Listed here are volume per atom, density and maximum zone-centre phonon frequency without LO shift for 7 crystals of space group Ima2. The values were obtained from calculations with SevenNet-l3i5 in SevenNet 0.13.0.

| crystal | volume per atom (Å³) | density (g/cm³) | max. phonon at Γ, no LO shift (cm⁻¹) |
|---|---|---|---|
| Ca2In2O5 | 14.7 | 4.903 | 632.27 |
| YInTeSe | 30.3 | 5.630 | 198.85 |
| InTlTeSe | 32.7 | 6.678 | 191.77 |
| In2Pb2O5 | 16.8 | 7.937 | 599.58 |
| CoNiB | 8.7 | 8.187 | 531.00 |
| SrZnPt | 22.6 | 8.513 | 151.89 |
| HfTaSi | 17.4 | 12.299 | 347.61 |

In general, the maximum zone-centre phonon frequency without LO shift is lower where the volume per atom is larger. An exception is seen for Ca2In2O5 and CoNiB: Ca2In2O5 has the larger volume per atom of the two (14.7 Å³ against 8.7 Å³), yet its maximum zone-centre phonon frequency without LO shift is higher (632.27 cm⁻¹ against 531.00 cm⁻¹). The highest maximum zone-centre phonon frequency without LO shift in the table is found for Ca2In2O5 (632.27 cm⁻¹), the lowest for SrZnPt (151.89 cm⁻¹).